Crystals that contain magnesium compared by mean nearest-neighbour distance, formation energy and lattice thermal conductivity at 300 K

Each of the 6 crystals that contain magnesium in the table has its mean nearest-neighbour distance, formation energy and lattice thermal conductivity at 300 K listed, as calculated with r2SCAN in VASP 6.6.1.

| crystal | structure | mean nearest-neighbour distance (Å) | formation energy (eV/atom) | lattice thermal conductivity at 300 K (W/(m K)) |
|---|---|---|---|---|
| Mg3ZnO4 | P-43m | 1.9695 | -2.59 | 42 |
| MgCd2O3 | P3m1 | 2.0817 | -1.70 | 13 |
| NaMgP | P4/nmm | 2.6899 | -0.77 | 3 |
| MgSe | rock salt | 2.7319 | -1.46 | 12 |
| MgHgTe2 | I-42d | 2.8077 | -0.61 | 1 |
| MgTe | rock salt | 2.9723 | -0.98 | 5 |

The order by lattice thermal conductivity at 300 K is the exact reverse of the order by formation energy for every crystal in the table. Of all entries, MgHgTe2 has the highest formation energy (-0.61 eV/atom) and Mg3ZnO4 the lowest formation energy (-2.59 eV/atom).